The table below lists the band gap and volume per atom of 9 crystals of space group R-3. I calculate all values with rev-vdW-DF2 in VASP.

| crystal | band gap (eV) | volume per atom (Å³) |
|---|---|---|
| CrSiS3 | 0.571 | 18.56 |
| VCl3 | 0.000 | 21.83 |
| CrSiTe3 | 0.404 | 27.35 |
| HfCl3 | 0.000 | 23.27 |
| CdSnO3 | 1.005 | 13.29 |
| CrSiSe3 | 0.690 | 21.78 |
| NiBr3 | 0.000 | 24.47 |
| Ge2H2O3 | 4.241 | 13.55 |
| NiCl2O8 | 1.421 | 12.60 |

CrSiTe3 has the largest volume per atom in the table, 27.35 Å³, and NiCl2O8 the smallest, 12.60 Å³. As a rule, though not a strict one, a crystal with a larger band gap has a smaller volume per atom. Compare CrSiTe3 with VCl3. The band gap is 0.404 eV for CrSiTe3 and 0.000 eV for VCl3. The volume per atom is 27.35 Å³ and 21.83 Å³. So CrSiTe3 has the larger band gap and yet the larger volume per atom. The mean volume per atom is 13.15 Å³ among the crystals that contain oxygen (there are 3) and 22.88 Å³ among the others. Take CrSiS3 18.56 Å³, CrSiSe3 21.78 Å³, CrSiTe3 27.35 Å³: one element moves down its group, and each step raises the volume per atom.